Computed lattice parameter a and density of selected crystals with the rock-salt structure

Table contents: lattice parameter a and density of 8 crystals with the rock-salt structure, from BLYP calculations performed with SIESTA. The mean atomic masses listed are formula-based values, not calculation results.

```
crystal  a (Å)  density (g/cm³)  mean atomic mass (u)
TaC      4.525             13.8                 96.48
NiH      3.784              7.3                 29.85
TiN      4.307              5.1                 30.94
HfC      4.699             12.2                 95.25
ScN      4.562              4.1                 29.48
NbN      4.489              7.9                 53.46
ZrN      4.656              6.9                 52.62
CdS      5.599              5.5                 72.23
```

The data show a general trend of mean atomic mass rising with density. For NiH and CdS the trend does not hold: NiH has the higher density (7.3 g/cm³, 5.5 g/cm³ for CdS), and its mean atomic mass of 29.85 u is lower than the 72.23 u of CdS. The volume per atom of CdS (21.943 Å³) exceeds that of NiH (6.771 Å³). Because density is mean atomic mass over volume per atom, this is why CdS is less dense although its atoms are heavier.